Using VASP with PBE0, the band gaps of 10 crystals of space group Imm2 were calculated, and they are listed in the following table. The crystal structures had been relaxed with PBE before these calculations. The mean atomic mass was not calculated with the method above. It follows from the chemical formula.

```
crystal       mean atomic mass (u)  band gap (eV)
Sc2GeTe2Se2                  82.24          1.749
Al3In2Sb4As                  87.25          1.580
LiTiFeO4                     24.95          3.922
ZrHfTi2O8                    41.12          4.599
KNaLa2Ti4O12                 36.17          4.337
YScInN3                      48.45          3.042
BaSrTi2O6                    41.67          4.317
BaTiSnPbO6                   60.71          4.490
AlIn4Sb5                    109.51          0.915
AlGa4SbAs4                   72.73          1.421
```

The band gap ranges from 0.915 eV for AlIn4Sb5 to 4.599 eV for ZrHfTi2O8. The mean atomic mass and the band gap tend to move in opposite directions: a higher mean atomic mass usually goes with a smaller band gap. BaTiSnPbO6 and LiTiFeO4 break the pattern. The mean atomic mass is 60.71 u for BaTiSnPbO6 and 24.95 u for LiTiFeO4, yet the band gap of BaTiSnPbO6, 4.490 eV, is larger than the 3.922 eV of LiTiFeO4. Calculations of this kind cannot tell whether every crystal in this list can actually be made. Some are known only on paper.